Using VASP 6.6.1 at the rev-vdW-DF2 level, the layer spacing, energy above the bulk and density of states near the Fermi level were obtained for 10 sheets that contain niobium. They are listed below.

| crystal | form | layer spacing (Å) | energy above the bulk (J/m²) | DOS within 0.2 eV of the Fermi level (states/eV per atom) |
|---|---|---|---|---|
| Nb2PdSe3S3 | 2 layers | 6.0229 | 0.386 | 0.19 |
| NbW3SeS7 | 2 layers | 6.1186 | 0.420 | 0.33 |
| NbSnS4 | 2 layers | 5.7138 | 0.358 | 0.44 |
| NbW3Se4S4 | 2 layers | 6.2901 | 0.407 | 0.39 |
| Nb2PdS6 | 2 layers | 5.8501 | 0.401 | 0.17 |
| NbWTe2S2 | 2 layers | 6.4034 | 0.481 | 0.75 |
| NbTeSe | 4 layers | 6.7267 | 0.418 | 1.03 |
| NbSe2 | 2 layers | 6.2643 | 0.443 | 0.91 |
| TaNbPdS6 | 2 layers | 5.8568 | 0.384 | 0.16 |
| NbCrSe4 | 2 layers | 6.1427 | 0.380 | 0.43 |

There is a general tendency for the layer spacing to increase with the energy above the bulk. Compare Nb2PdS6 with NbCrSe4: the energy above the bulk is 0.401 J/m² and 0.380 J/m² respectively, so Nb2PdS6 has the higher energy above the bulk, yet its layer spacing is smaller (5.8501 Å against 6.1427 Å). Crystals that contain tungsten (3 of them) have an average energy above the bulk of 0.436 J/m², and the others one of 0.396 J/m².